### Mean nearest-neighbour distance and formation energy of crystals that contain mercury

This table gives calculated values of mean nearest-neighbour distance and formation energy for 9 crystals that contain mercury. The calculations were done with PET-OMAD-S in UPET 0.3.1. Bear in mind that the mean atomic mass needs no calculation of this kind, since it comes straight from the formula.

| crystal | mean nearest-neighbour distance (Å) | formation energy (eV/atom) | mean atomic mass (u) |
|---|---|---|---|
| Hg2TeSe (P3m1) | 2.697 | −0.1533 | 151.94 |
| HgPbSe2 (P3m1) | 2.721 | −0.2328 | 141.43 |
| Zn2BeHg2Te5 (R3m) | 2.628 | −0.2367 | 117.90 |
| HgZnTe2 (P6_3mc) | 2.681 | −0.2485 | 130.29 |
| SrHg2AsP (P4mm) | 2.738 | −0.2890 | 118.94 |
| MgZn3Hg2Te6 (Cm) | 2.687 | −0.3663 | 115.60 |
| Cd3HgSe4 (R3m) | 2.637 | −0.4724 | 106.71 |
| Zn3Cd3HgSe7 (R3m) | 2.511 | −0.5345 | 91.91 |
| MgHgTeSe (Pmm2) | 2.661 | −0.5703 | 107.87 |

The mean atomic mass and the mean nearest-neighbour distance tend to rise together in this table, although not without exception. Compared with SrHg2AsP, Hg2TeSe has the higher mean atomic mass (151.94 u against 118.94 u), yet its mean nearest-neighbour distance of 2.697 Å is smaller than the 2.738 Å of SrHg2AsP.